**Formation energy and Debye temperature for a set of crystals of four elements**

We calculated formation energy and Debye temperature for 7 crystals of four elements. The method was PET-OMAD-S, and the program was UPET 0.3.1.

\begin{tabular}{lrrr}
\hline
crystal & structure & formation energy (eV/atom) & elastic Debye temperature (K) \\
\hline
Ta2Ru3MoSi3 & Amm2 & -0.61 & 438 \\
TaVMoC2 & R3m & -0.47 & 482 \\
Zr4Ag4Si3Ge5 & I4mm & -0.47 & 377 \\
Zn2Hg2SeS3 & P3m1 & -0.45 & 213 \\
LiCSN & R3m & -0.34 & 288 \\
Ga3In2Sb2As3 & Imm2 & -0.17 & 235 \\
Ge2SnPb2C & I-4m2 & 0.70 & 190 \\
\hline
\end{tabular}

For the formation energy, Ta2Ru3MoSi3 marks the low end of the table and Ge2SnPb2C the high end. As a tendency, a higher formation energy goes with a lower Debye temperature. One exception involves TaVMoC2 and Ta2Ru3MoSi3. Of the two, TaVMoC2 has the higher formation energy, -0.47 eV/atom to -0.61 eV/atom. Its Debye temperature, at 482 K, is higher than the 438 K of Ta2Ru3MoSi3.